# Films with (10-10) faces and their calculated surface energy and mean nearest-neighbour distance

Calculations with UPET at the PET-OMat-S level yielded the surface energy and mean nearest-neighbour distance reported below for 10 films with (10-10) faces.

| crystal | crystal structure | film | surface energy (J/m²) | mean nearest-neighbour distance (Å) |
|---|---|---|---|---|
| Co3IrRu2(10-10) | P-3m1 | 6.8 Å | 2.451 | 2.483 |
| HfN(10-10) | NiAs type | 5.4 Å | 1.460 | 2.190 |
| AlCo(10-10) | R-3m | 4.6 Å | 1.577 | 2.364 |
| TiSiC2(10-10) | P6_3mc | 13.8 Å | 1.460 | 1.901 |
| Al5Mo(10-10) | P6_322 | 12.7 Å | 1.907 | 2.712 |
| ZnSe(10-10) | wurtzite | 6.9 Å | 0.262 | 2.407 |
| AlIr2Si2(10-10) | P-3m1 | 10.7 Å | 1.646 | 2.402 |
| SrAs(10-10) | P-62m | 21.4 Å | 0.699 | 2.855 |
| WN(10-10) | wurtzite | 5.0 Å | 0.863 | 1.919 |
| PtSn(10-10) | NiAs type | 7.1 Å | 0.778 | 2.727 |

Among the crystals in the table, Co3IrRu2(10-10) has the highest surface energy (2.451 J/m²), whereas ZnSe(10-10) has the lowest (0.262 J/m²). Comparing the mean nearest-neighbour distance with the surface energy, we find no clear trend in this table.